## Worked example: Debye temperature and entropy at 298 K of crystals of space group P4/mmm that contain ruthenium

We start from a table of 10 crystals of space group P4/mmm that contain ruthenium. For each one it gives the Debye temperature and entropy at 298 K, as calculated with PBEsol in Quantum ESPRESSO.

```
crystal,elastic Debye temperature (K),entropy at 298 K (J/(K·mol of atoms))
CoRuSi2,500.40,26
IrRu,514.99,32
Al2NiRu,559.78,25
ScZrRu2,403.52,31
Ti2BeRu,519.49,23
RuOsSi2,480.57,25
NbAlRu2,488.11,27
TiRu2Si,556.84,24
PdRu,444.44,34
Sc2CuRu,388.21,33
```

The Debye temperature ranges from 388.21 K for Sc2CuRu up to 559.78 K for Al2NiRu. Crystals with a higher entropy at 298 K mostly have a lower Debye temperature. Not every pair follows this. Although IrRu has a higher entropy at 298 K than RuOsSi2 (32 J/(K·mol of atoms) against 25 J/(K·mol of atoms)), its Debye temperature is higher (514.99 K against 480.57 K).